## Films with (110) faces and their mean nearest-neighbour distance and surface energy

For 8 films with (110) faces I have computed the mean nearest-neighbour distance and surface energy with SevenNet-0, using SevenNet. The results are collected in the table below.

```
crystal	crystal structure	film	mean nearest-neighbour distance (Å)	surface energy (J/m²)
ZrN(110)	rock salt	4.9 Å	2.22	2.307
NiCu(110)	P4/mmm	10.5 Å	2.47	1.678
Cs2PtBr6(110)	Fm-3m	15.0 Å	2.80	0.074
BeNi(110)	CsCl type	9.1 Å	2.22	2.103
PdRh(110)	P4/mmm	5.8 Å	2.64	1.479
In4Au(110)	Ccce	11.4 Å	2.82	0.354
InAs(110)	zinc blende	6.6 Å	2.66	0.404
Rh(110)	fcc	5.3 Å	2.53	1.661
```

Looking down the table, I see that the crystals with a larger mean nearest-neighbour distance mostly show a lower surface energy. I note an exception in In4Au(110) and Cs2PtBr6(110). Although In4Au(110) has a larger mean nearest-neighbour distance (2.82 Å) than Cs2PtBr6(110) (2.80 Å), its surface energy of 0.354 J/m² is higher than the 0.074 J/m² found for Cs2PtBr6(110). Although the mean nearest-neighbour distance of PdRh(110) (2.64 Å) is close to that of InAs(110) (2.66 Å), their surface energies differ markedly, at 1.479 J/m² and 0.404 J/m².